Defect formation energy, outward shift of the neighbours and maximum shift of a host atom computed for point defects in crystals that contain tantalum

We calculated the defect formation energy, outward shift of the neighbours and maximum shift of a host atom of 9 point defects in crystals that contain tantalum with SevenNet-0, using SevenNet. The results are listed below.

```
crystal     crystal structure                                                                 defect  defect formation energy (eV)  mean outward shift of neighbours (Å)  max. shift of a host atom (Å)
TaB2                   P6/mmm                                           Ta vacancy, cell of 23 atoms                          -0.6                                -0.050                          0.052
TaC                    I4/mmm  Ta vacancy, −1.6% biaxial strain in the (001) plane, cell of 31 atoms                           1.6                                 0.018                          0.056
TaB                      Cmcm                                           Ta vacancy, cell of 27 atoms                           3.5                                 0.006                          0.068
Ta2AsP                   Imm2                    Ta vacancy (next to 4 As and 2 P), cell of 35 atoms                           1.3                                -0.063                          0.082
Ta3Nb                   Fm-3m                            Ta vacancy (next to 8 Ta), cell of 31 atoms                           2.6                                -0.087                          0.089
TaNbC2                 P4/mmm                    C vacancy (next to 2 Nb and 4 Ta), cell of 31 atoms                           0.5                                 0.086                          0.102
Ti2TaNbRu4             P4/mmm                      Ru-on-Ti antisite (site 2 of 2), cell of 32 atoms                           2.2                                 0.096                          0.105
TaSiC2                    R3m                                           Ta vacancy, cell of 27 atoms                           4.8                                 0.108                          0.142
TaAlO4                   Pbcn                                           Ta vacancy, cell of 47 atoms                          17.4                                 0.209                          0.287
```

The outward shift of the neighbours is largest for the Ta vacancy in TaAlO4, at 0.209 Å, and smallest for the Ta vacancy in Ta3Nb, at -0.087 Å. The maximum shift of a host atom and the outward shift of the neighbours tend to rise together: a larger maximum shift of a host atom usually comes with a larger outward shift of the neighbours. The tendency does not hold for the Ta vacancy in Ta3Nb and the Ta vacancy in TaC. Although the Ta vacancy in Ta3Nb has a larger maximum shift of a host atom (0.089 Å against 0.056 Å), its outward shift of the neighbours of -0.087 Å is smaller than the 0.018 Å of the Ta vacancy in TaC. Each defect is neutral, and its energy is taken relative to the pure elements, with which atoms are exchanged.